Computed surface energy and work function for films with (10-10) faces

The surface energy and work function in this table came from PBE calculations run in VASP, one for each of the 14 films with (10-10) faces.

| crystal | crystal structure | film | surface energy (J/m²) | work function (eV) |
|---|---|---|---|---|
| K(10-10) | P6_3/mmc | 4.1 Å | 0.106 | 2.34 |
| In6Sb5P(10-10) | P-3m1 | 3.7 Å | 0.336 | 4.29 |
| CuAuGe2(10-10) | P-3m1 | 3.4 Å | 0.509 | 4.52 |
| MnCrSe2(10-10) | P-3m1 | 13.2 Å | 0.521 | 4.67 |
| LiAg(10-10) | R-3m | 5.9 Å | 0.712 | 3.63 |
| Ag(10-10) | P6_3/mmc | 5.1 Å | 0.747 | 4.50 |
| NiAs(10-10) | NiAs type | 6.3 Å | 0.834 | 4.94 |
| YAgPb(10-10) | P-62m | 6.5 Å | 1.047 | 3.28 |
| CoRh(10-10) | R-3m | 6.1 Å | 2.200 | 4.62 |
| Zr2HfN3(10-10) | P-3m1 | 5.6 Å | 2.453 | 3.78 |
| AlW2N(10-10) | P6_3/mmc | 7.4 Å | 2.499 | 4.13 |
| ZrHf5N6(10-10) | P-62m | 9.5 Å | 2.549 | 3.99 |
| Co3Mo(10-10) | P6_3/mmc | 8.8 Å | 2.778 | 4.58 |
| Re(10-10) | P6_3/mmc | 9.6 Å | 2.886 | 4.85 |

We looked for a link between work function and surface energy and, for these crystals, did not find a clear one. Looking down the work function column, NiAs(10-10) came out on top with 4.94 eV, while K(10-10) was at the other end with 2.34 eV.